The table lists the band gap, ionisation energy and surface energy of 11 films that contain sodium, all calculated with PBE in VASP.

```
crystal           crystal structure    film  band gap (eV)  ionisation energy (eV)  surface energy (J/m²)
NaNbO3(10-11)                   R-3   8.9 Å           3.80                     6.4                   0.57
Na3I2Cl(11-20)                P-3m1   8.8 Å           3.39                     5.8                   0.18
NaGaSe2(101)                 I4/mcm   7.4 Å           1.93                     5.4                   0.39
NaS2(110)                     I-42d   3.4 Å           2.34                     5.2                   0.20
NaBiS2(100)                    Fdd2   8.1 Å           1.78                     4.9                   0.28
Na2S(010)                      Pnma   6.5 Å           1.80                     4.1                   0.43
Na2LiCo3O6(100)                C2/m  18.9 Å           0.60                     3.1                   0.69
Na3Li3Bi2(11-20)              P-6m2   5.2 Å           0.41                     3.1                   0.27
CsNa2BO3(100)                  Pmmn   5.9 Å           1.62                     2.7                   0.37
NaSrP(10-10)                  P-62m  13.3 Å           0.57                     2.7                   0.67
K2NaAlAs2(010)                 Ibam   7.6 Å           0.64                     2.0                   0.15
```

The band gap and the ionisation energy mostly rise together in this table. K2NaAlAs2(010) and Na3Li3Bi2(11-20) run against this trend: K2NaAlAs2(010) has the larger band gap (0.64 eV against 0.41 eV), yet its ionisation energy is lower, 2.0 eV against 3.1 eV. The band gap ranges from 0.41 eV for Na3Li3Bi2(11-20) to 3.80 eV for NaNbO3(10-11).